## Minimum direct gaps for crystals with the zinc-blende structure

Calculated values of minimum direct gaps follow for 7 crystals with the zinc-blende structure. Method: r2SCAN+D3(BJ). Program: GPAW 26.7.0. Geometries come from an earlier relaxation with PBEsol. Unlike the other columns, mean atomic mass follows from the formula alone.

\begin{tabular}{lrr}
\hline
crystal & minimum direct gap (eV) & mean atomic mass (u) \\
\hline
CuCl & 1.00 & 49 \\
AlP & 3.94 & 29 \\
ZnO & 1.13 & 41 \\
BP & 3.61 & 21 \\
SiC & 5.08 & 20 \\
AlAs & 2.63 & 51 \\
GaSb & 0.54 & 96 \\
\hline
\end{tabular}

Crystals with a higher mean atomic mass mostly have a smaller minimum direct gap. One exception: AlP has a higher mean atomic mass than BP, 29 u against 21 u, but a larger minimum direct gap, 3.94 eV against 3.61 eV.